Each of the 10 crystals that contain fluorine in the table was calculated with PET-OMAD-S in UPET, and the table gives the resulting linear thermal expansion coefficient at 300 K, elastic constant C11, Young's modulus and transverse speed of sound.

| crystal | structure | linear thermal expansion at 300 K (×10⁻⁶/K) | C11 (GPa) | Young's modulus (GPa) | transverse speed of sound (km/s) |
|---|---|---|---|---|---|
| KHF2 | I4/mcm | 43.9 | 51 | 36 | 2.39 |
| PbBrF | P4/nmm | 34.6 | 73 | 44 | 1.46 |
| Cs2NaScF6 | Fm-3m | 34.0 | 61 | 52 | 2.17 |
| Cs2NaYF6 | Fm-3m | 31.6 | 61 | 49 | 2.07 |
| Rb2NaRhF6 | Fm-3m | 30.1 | 84 | 58 | 2.26 |
| BaF2 | fluorite | 20.8 | 92 | 60 | 2.11 |
| CaF2 | fluorite | 19.4 | 165 | 111 | 3.65 |
| CsCaF3 | cubic perovskite | 18.6 | 106 | 75 | 2.66 |
| LaOF | R-3m | 12.5 | 274 | 195 | 3.71 |
| LuOF | R-3m | 11.5 | 333 | 237 | 3.28 |

On the whole, Young's modulus and linear thermal expansion coefficient at 300 K move in opposite directions here: where the Young's modulus is higher, the linear thermal expansion coefficient at 300 K is mostly smaller. The comparison of Cs2NaScF6 with Cs2NaYF6 runs against the tendency: the Young's modulus of Cs2NaScF6 is higher (52 GPa against 49 GPa), whereas its linear thermal expansion coefficient at 300 K is larger (34.0 ×10⁻⁶/K against 31.6 ×10⁻⁶/K).

Calculations of this kind do not show whether all of these crystals can be made, and some of them exist only on paper.